# Band gap and formation energy for a set of crystals of space group C2/m that contain oxygen

The following table gathers 14 crystals of space group C2/m that contain oxygen, together with their band gap and formation energy as calculated at the LDA level in GPAW 26.7.0.

| crystal | band gap (eV) | formation energy (eV/atom) |
|---|---|---|
| TaNbV2O8 | 0.000 | -2.87 |
| Ni2PdPtO4 | 0.000 | -0.93 |
| Co3Pd2PtO6 | 0.000 | -1.12 |
| V2MnInO8 | 0.000 | -2.29 |
| Co3PdPt2O6 | 0.000 | -1.13 |
| ScInCu2O4 | 1.254 | -1.97 |
| Zr2SiGeO8 | 1.278 | -3.04 |
| MgZn2O3 | 1.601 | -2.09 |
| Ta2O5 | 1.988 | -3.15 |
| MgZnO2 | 2.040 | -2.29 |
| HfGe3O8 | 2.124 | -2.43 |
| Mg3Zn2O5 | 2.774 | -2.48 |
| LaY5Nb2O14 | 3.013 | -3.75 |
| Sc2Ti2O7 | 3.674 | -3.62 |

Averaged over the 3 crystals that contain palladium, the band gap comes to 0.000 eV, compared with 1.795 eV for the rest of the table. If you plot the formation energy against the band gap, most points follow a falling trend, so a larger band gap usually means a lower formation energy. Contrary to this tendency, MgZn2O3 has a larger band gap than TaNbV2O8 (1.601 eV against 0.000 eV), while its formation energy is higher (-2.09 eV/atom against -2.87 eV/atom).